For 8 crystals of space group I4/mmm that contain fluorine the band gaps were computed with PBE0@PBE, using GPAW, and the results are listed below. The atomic positions and cell shapes were taken from a prior PBEsol relaxation. The mean atomic mass column comes from the chemical formula alone, not from the calculations.

```
crystal      band gap (eV)  mean atomic mass (u)
K2HgF4                4.48                    51
K2CdCl2F2             5.65                    43
K2HgCl2F2             3.82                    55
K2MgCl2F2             7.15                    30
K2ZnCl2F2             6.21                    36
SrCaGa2H2F8           7.18                    30
Rb2HgF4               4.49                    64
Cs2HgF4               4.65                    77
```

In most cases, a crystal whose band gap is larger has a mean atomic mass that is lower. Cs2HgF4 goes against this. Its band gap is larger than that of K2HgF4 (4.65 eV against 4.48 eV), yet its mean atomic mass is higher (77 u against 51 u).

The largest band gap in the table belongs to SrCaGa2H2F8 (7.18 eV), and the smallest to K2HgCl2F2 (3.82 eV). Among the crystals, 4 contain mercury. Their average band gap is 4.36 eV, against 6.55 eV for the rest of the table. The band gap decreases step by step along K2ZnCl2F2 6.21 eV, K2CdCl2F2 5.65 eV, K2HgCl2F2 3.82 eV, where one element goes down the group.